For 9 crystals of space group P6_3mc that contain oxygen, the refractive index and density were calculated with r2SCAN in the unnamed plane-wave code and collected in the table below.

```
crystal  long-wavelength refractive index  density (g/cm³)
YGaCO                                2.68            5.670
TiGeO4                               1.59            2.265
CaAlAsO                              2.41            3.537
CuCNO                                1.95            3.590
YScCO                                2.77            4.364
HfGeO4                               1.49            3.464
YInCO                                2.74            6.136
GeSnO4                               1.52            2.891
YAlCO                                2.59            4.465
```

A higher density tended to go with a higher refractive index in this table. An example that did not follow was YGaCO against YScCO. The density was 5.670 g/cm³ for YGaCO and 4.364 g/cm³ for YScCO, yet the refractive index of YGaCO (2.68) was lower than that of YScCO (2.77). Along YAlCO 4.465 g/cm³, YGaCO 5.670 g/cm³, YInCO 6.136 g/cm³, one element moved down its group while the others stayed the same, and each step raised the density. Calculations of this kind do not show whether a crystal can be made, and some of the crystals here exist only on paper.